The table below lists the formation energy, volume per atom, band gap and density of 10 crystals of space group R-3m, as calculated with TM in VASP 6.6.1.

| crystal | formation energy (eV/atom) | volume per atom (Å³) | band gap (eV) | density (g/cm³) |
|---|---|---|---|---|
| Ta3C2 | −0.71 | 12.63 | 0.00 | 14.912 |
| Hf3C2 | −0.90 | 14.62 | 0.00 | 12.707 |
| RhIr | −0.02 | 13.89 | 0.00 | 17.639 |
| PtIr | 0.09 | 14.55 | 0.00 | 22.100 |
| CoPdO2 | −0.98 | 10.30 | 0.00 | 7.956 |
| ScSiO | −2.15 | 14.56 | 0.25 | 3.386 |
| LaSiO | −2.19 | 19.87 | 0.51 | 5.098 |
| BP | −0.30 | 11.51 | 0.74 | 3.014 |
| LiInSe2 | −0.87 | 20.96 | 1.06 | 5.539 |
| BaReF6 | −2.85 | 14.65 | 1.89 | 6.201 |

As a rule, though with some exceptions, the crystals with a higher density are those with a smaller band gap. BaReF6 departs from this tendency. Its density is higher than that of ScSiO (6.201 g/cm³ against 3.386 g/cm³), yet its band gap is larger (1.89 eV against 0.25 eV).